Please find below the mean nearest-neighbour distance and formation energy of 14 crystals of space group Ima2, which I calculated with PBE in VASP 6.6.1. The column for mean atomic mass requires no calculation, since it follows from the formula.

```
crystal    mean atomic mass (u)  mean nearest-neighbour distance (Å)  formation energy (eV/atom)
MgSnSb2                    96.6                               2.9888                     -0.0511
CsNaGeAs2                  75.7                               2.7933                     -0.3282
MgSnTeSe                   87.4                               2.7915                     -0.5641
BaNa2Si4                   42.2                               2.7120                     -0.1683
Ga2TeS                     74.8                               2.6132                     -0.3316
Ga2SbAs                    84.0                               2.5484                     -0.2219
Ba2In2O5                   64.9                               2.2439                     -2.0450
Nb2WCN2                    68.3                               2.2099                     -0.7626
CoNiB                      42.8                               2.1164                     -0.2331
Ta2NbCN2                   82.5                               2.1019                     -0.9104
MgSnN2                     42.8                               2.0338                      0.0326
MgGeN2                     31.2                               1.8927                     -0.2054
MgSiN2                     20.1                               1.8070                     -0.8365
B2PN                       16.7                               1.7018                     -0.2763
```

The formation energy ranges from -2.0450 eV/atom for Ba2In2O5 to 0.0326 eV/atom for MgSnN2. Across these crystals, the mean nearest-neighbour distance and the formation energy vary without any clear relation to each other.

The mean nearest-neighbour distance is 2.2439 Å for Ba2In2O5 and 2.2099 Å for Nb2WCN2, practically the same. The formation energy, by contrast, is -2.0450 eV/atom and -0.7626 eV/atom respectively. The series MgSiN2 -0.8365 eV/atom, MgGeN2 -0.2054 eV/atom, MgSnN2 0.0326 eV/atom varies a single element down its group, and the formation energy grows with each step.